We calculated the minimum direct gaps of 6 crystals that contain silicon with PBE+D3 in ABINIT 10.8.3 and give the results in the table. These values rest on structures relaxed earlier with PBEsol. Unlike the other columns, the mean atomic mass comes from the formula, not from the calculations.

```
crystal	structure	mean atomic mass (u)	minimum direct gap (eV)
SiO2	Ima2	20	5.9
SiO2	P3_221	20	6.1
Si3N4	I-43d	20	4.3
Si5PbC6	P3m1	35	1.0
Si2Ge3SnN8	Pm	36	2.2
SiPbS4	I-4	61	1.0
```

In most cases a crystal whose mean atomic mass is higher than another's has a minimum direct gap that is smaller. This does not hold for Si2Ge3SnN8 against Si5PbC6. With 36 u its mean atomic mass is higher than the 35 u of Si5PbC6, but its minimum direct gap is larger: 2.2 eV compared with 1.0 eV.